Computed effective electron mass and band gap across a set of crystals that contain magnesium

This table reports the effective electron mass and band gap of 16 crystals that contain magnesium, calculated with mBJ using VASP. Structural relaxation had been carried out separately with r2SCAN, prior to the calculations reported here. The column of mean atomic masses is derived from the formulas rather than computed.

| crystal | structure | electron mass (mₑ) | mean atomic mass (u) | band gap (eV) |
|---|---|---|---|---|
| MgCdB4H16 | Cmm2 | 0.81 | 8.91 | 6.799 |
| MgSiO3 | R-3c | 0.46 | 20.08 | 6.078 |
| CaMgGe4O10 | P1 | 0.44 | 32.18 | 4.689 |
| MgGeO3 | R-3c | 0.44 | 28.99 | 4.485 |
| Mg2GaAgS4 | Pmn2_1 | 0.32 | 44.31 | 3.431 |
| Mg2CdO3 | R3 | 0.42 | 34.84 | 3.384 |
| Mg3ZnCd2O6 | P1 | 0.40 | 38.26 | 3.090 |
| Mg4TeSe3 | P3m1 | 0.27 | 57.72 | 2.886 |
| MgZn2CdO4 | Pm | 0.36 | 41.43 | 2.518 |
| Mg3ZnCd4O8 | P1 | 0.37 | 44.75 | 2.485 |
| MgZn2GaInO6 | Pm | 0.38 | 39.60 | 2.386 |
| MgZn3Cd2O6 | P1 | 0.34 | 45.10 | 2.255 |
| MgPbS2 | P3m1 | 0.65 | 73.91 | 2.028 |
| Mg2GeSnAs2P2 | C2 | 0.19 | 56.47 | 1.907 |
| MgAg2GeSe4 | I-4 | 0.23 | 78.57 | 1.539 |
| Mg2Ag4GeSnSe8 | C2 | 0.22 | 81.45 | 1.363 |

At the upper end of the range of effective electron mass lies MgCdB4H16 with 0.81 mₑ, and at the lower end Mg2GeSnAs2P2 with 0.19 mₑ. There is a general tendency for the mean atomic mass to be lower where the effective electron mass is larger. This does not hold for MgPbS2 compared with MgZn2CdO4. With a larger effective electron mass, 0.65 mₑ versus 0.36 mₑ, MgPbS2 nonetheless has a higher mean atomic mass, 73.91 u versus 41.43 u. Splitting the table into the 3 crystals that contain selenium and the rest gives mean values of effective electron mass of 0.24 mₑ and 0.43 mₑ, respectively.